For 6 crystals of space group I4/mcm that contain silicon the lattice parameter c, mean nearest-neighbour distance and density of states near the Fermi level were computed with PBEsol, using VASP 6.6.1, and the results are listed below.

\begin{tabular}{lrrr}
\hline
crystal & c (Å) & mean nearest-neighbour distance (Å) & DOS within 0.2 eV of the Fermi level (states/eV per atom) \\
\hline
Hf2Si & 5.1400 & 2.7046 & 0.42 \\
Ta2Si & 5.0377 & 2.5872 & 0.56 \\
Mo2Si & 4.8984 & 2.5118 & 0.75 \\
W2Si & 4.8847 & 2.5102 & 0.56 \\
PdSi2 & 5.3252 & 2.4490 & 0.36 \\
MnSi2 & 4.6107 & 2.3878 & 0.64 \\
\hline
\end{tabular}

On the whole, the density of states near the Fermi level goes down as the lattice parameter c goes up: where the lattice parameter c is larger, the density of states near the Fermi level is usually lower. The trend does not hold everywhere. Mo2Si has a larger lattice parameter c than W2Si (4.8984 Å vs. 4.8847 Å), and still its density of states near the Fermi level (0.75 states/eV per atom) is higher than that of W2Si (0.56 states/eV per atom). Compare Mo2Si with W2Si: the lattice parameter c is 4.8984 Å versus 4.8847 Å, nearly equal, but the density of states near the Fermi level is 0.75 states/eV per atom versus 0.56 states/eV per atom.